### A table of maximum shift of a host atom and defect formation energy for point defects in crystals that contain aluminium

Calculations with PBEsol in GPAW 26.7.0 supply the maximum shift of a host atom and defect formation energy of 11 point defects in crystals that contain aluminium, which the following table sets side by side.

```
crystal     crystal structure                                                                        defect  max. shift of a host atom (Å)  defect formation energy (eV)
ZrAl2Ga                I4/mmm                                           Ga-on-Al antisite, cell of 36 atoms                          0.032                         -0.08
AlP                      Imm2           Al vacancy, −1% biaxial strain in the (110) plane, cell of 31 atoms                          0.164                          5.11
Ba3Al2Si2                Immm                                                  Al vacancy, cell of 34 atoms                          0.253                          1.52
Al2Ru                  I4/mmm  Ru-on-Al antisite, −0.5% biaxial strain in the (001) plane, cell of 27 atoms                          0.288                          0.71
KAlF4                  P4/mbm                                                   K vacancy, cell of 23 atoms                          0.293                          6.52
Al3Ga4As7                 R3m                                    Al vacancy (site 1 of 3), cell of 41 atoms                          0.330                          3.75
AlInAsP                  Pmm2                                                  In vacancy, cell of 31 atoms                          0.554                          3.72
GaAlAs2                  P3m1                                    As vacancy (site 4 of 6), cell of 47 atoms                          0.631                          3.54
AlGa5As6                 P3m1                                    As vacancy (site 3 of 6), cell of 47 atoms                          0.649                          2.87
Al4AsP3                    Pm                                              P interstitial, cell of 33 atoms                          1.135                          2.97
ScAl2GaSe6                 R3                                             Xe interstitial, cell of 41 atoms                          2.971                          4.70
```

The largest maximum shift of a host atom belongs to the Xe interstitial in ScAl2GaSe6 (2.971 Å) and the smallest to the Ga-on-Al antisite in ZrAl2Ga (0.032 Å). In these crystals, the defect formation energy does not follow the maximum shift of a host atom in any clear way. The defects are neutral, and their energies refer to atoms exchanged with the pure elements.